# Calculated distance to the site's neighbours and maximum gap near the Fermi level for point defects in crystals that contain fluorine

For 11 point defects in crystals that contain fluorine I calculated the distance to the site's neighbours and maximum gap near the Fermi level with PBE, using the unnamed code, and collected the results below.

| crystal | crystal structure | defect | mean distance to neighbours (Å) | max. gap near the Fermi level (eV) |
|---|---|---|---|---|
| Cs3AlF6 | Fm-3m | H-doped, cell of 40 atoms | 1.7404 | 4.55 |
| KAlF4 | I-4m2 | Sr-doped, cell of 48 atoms | 2.6392 | 6.28 |
| ZrZnF6 | Fm-3m | 16.7% O | 2.0242 | 5.11 |
| BaIF | P4/nmm | Te-doped, cell of 24 atoms | 4.0470 | 3.06 |
| BeF2 | P3_121 | 16.7% Li | 1.8610 | 7.47 |
| CaClF | P6_3/mmc | Sc-doped, cell of 24 atoms | 2.1360 | 5.09 |
| LiInTl2F6 | Fm-3m | Sn-doped, cell of 40 atoms | 2.1789 | 2.52 |
| ZnSnF6 | Pm | Hf-doped, cell of 32 atoms | 2.0337 | 2.09 |
| LiF | rock salt | Cl-doped, cell of 54 atoms | 2.2561 | 7.70 |
| Ca3PbF8 | P4/mmm | Bi-doped, cell of 48 atoms | 2.5241 | 4.00 |
| ZnF2 | rutile | Hg-doped, cell of 48 atoms | 2.2946 | 2.95 |

There is no clear trend linking distance to the site's neighbours to maximum gap near the Fermi level among these crystals. Of all the crystals here, Hf-doped ZnSnF6 has the smallest maximum gap near the Fermi level, 2.09 eV, and Cl-doped LiF the largest, 7.70 eV. The 3 crystals that contain zinc have a mean maximum gap near the Fermi level of 3.38 eV, the others one of 5.08 eV.